Calculations with MACE-MPA-0 in MACE 0.3.16 were carried out for 10 films with (001) faces that contain silicon. The resulting surface energy and mean nearest-neighbour distance are summarized in the table.

```
crystal        crystal structure    film  surface energy (J/m²)  mean nearest-neighbour distance (Å)
W2Si3Ge(001)                Imma   8.0 Å                  2.005                                 2.56
LaNiSi2(001)                Cmcm   4.1 Å                  1.214                                 2.50
PtSi(001)                   Pnma   6.0 Å                  1.275                                 2.45
IrSi(001)                   Pnma   9.4 Å                  2.112                                 2.40
CoReSi2(001)                P2_1   4.7 Å                  2.438                                 2.38
CoIrSi2(001)                P2_1   4.6 Å                  1.555                                 2.37
TiCoSi(001)                 Pnma   3.4 Å                  2.472                                 2.36
CoPdSi2(001)                P2_1   9.3 Å                  1.293                                 2.34
Ni3Si2Ge(001)               Pmmn   4.8 Å                  1.386                                 2.30
MgSiO3(001)                 C2/m  22.2 Å                  1.379                                 1.71
```

Within this set, the mean nearest-neighbour distance cannot be inferred from the surface energy, as no clear trend connects the two. The highest surface energy in the table is found for TiCoSi(001) (2.472 J/m²), and the lowest surface energy for LaNiSi2(001) (1.214 J/m²). The crystals Ni3Si2Ge(001) and MgSiO3(001) have nearly the same surface energy (1.386 J/m² and 1.379 J/m²) but clearly different mean nearest-neighbour distances (2.30 Å and 1.71 Å).